Values for volume per atom and bulk modulus of 7 crystals that contain aluminium come from PBEsol calculations run in the unnamed code.

| crystal | structure | volume per atom (Å³) | bulk modulus (GPa) |
|---|---|---|---|
| Al3GaPt2 | Pn-3m | 17.093 | 139.5 |
| Al3Pd5 | Cmmm | 14.119 | 177.8 |
| Y3AlN4 | P3m1 | 15.854 | 119.8 |
| Sc7AlN8 | C2/m | 10.819 | 215.6 |
| Al2AsP | P3m1 | 21.616 | 79.3 |
| AlGaIn2SbAs3 | Pm | 26.751 | 56.9 |
| Al2CuRh | C2/m | 13.485 | 153.5 |

AlGaIn2SbAs3 has the largest volume per atom (26.751 Å³), Sc7AlN8 the smallest (10.819 Å³). Where the volume per atom is larger, the bulk modulus is mostly lower. Al3GaPt2 breaks the pattern relative to Y3AlN4, with a larger volume per atom (17.093 Å³ vs 15.854 Å³) but a higher bulk modulus (139.5 GPa vs 119.8 GPa).